The following 10 films with (100) faces that contain oxygen were calculated with PBEsol. The program was VASP 6.6.1. The table shows their surface energy, net spin moment per atom and mean nearest-neighbour distance.

| crystal | crystal structure | film | surface energy (J/m²) | net moment per atom (μB) | mean nearest-neighbour distance (Å) |
|---|---|---|---|---|---|
| CoSb2O6(100) | P4_2/mnm | 7.0 Å | 1.271 | 0.34 | 1.963 |
| MoO2(100) | rutile | 9.2 Å | 1.370 | 0.00 | 1.916 |
| VSnO4(100) | Cmmm | 6.5 Å | 0.784 | 0.17 | 1.881 |
| TiNbO4(100) | I-4m2 | 5.9 Å | 0.808 | 0.01 | 1.900 |
| CeRuPO(100) | P4/nmm | 6.0 Å | 1.793 | 0.11 | 2.254 |
| VO2(100) | P4_2/mnm | 11.3 Å | 0.703 | 0.33 | 1.844 |
| NbVO4(100) | P-42_1m | 4.7 Å | 1.100 | 0.33 | 1.854 |
| MgCuO2(100) | Pmn2_1 | 5.0 Å | 1.093 | 0.25 | 1.878 |
| Ta2FeO6(100) | P4_2/mnm | 9.6 Å | 1.112 | 0.44 | 1.924 |
| TiVO4(100) | P-42_1m | 9.1 Å | 0.714 | 0.17 | 1.826 |

Of all entries, Ta2FeO6(100) has the largest net spin moment per atom (0.44 μB). At the other end stands MoO2(100), with 0.00 μB. Here the surface energy does not follow the net spin moment per atom in any clear way.